Results for crystals of space group R3m: formation energy and density of states near the Fermi level

I ran r2SCAN calculations in VASP for 10 crystals of space group R3m, and the table gives the resulting formation energy and density of states near the Fermi level.

```
crystal    formation energy (eV/atom)  DOS within 0.2 eV of the Fermi level (states/eV per atom)
Si7Pb3                           0.35                                                        0.1
InCuAg2Au                        0.07                                                        0.3
Co3Ni3Pd                         0.06                                                        1.0
FeCo3Ni3                         0.00                                                        0.9
SbAs                            -0.01                                                        0.1
SnBiSbSe4                       -0.11                                                        0.4
TaWCN                           -0.41                                                        0.3
Cd3GeS4                         -0.59                                                        0.1
HfTi3CN3                        -1.76                                                        0.3
TiNbPb2O6                       -2.41                                                        0.3
```

Of the crystals listed, Si7Pb3 has the highest formation energy, at 0.35 eV/atom, while TiNbPb2O6 has the lowest, at -2.41 eV/atom. The formation energy and the density of states near the Fermi level vary largely independently of each other in these data.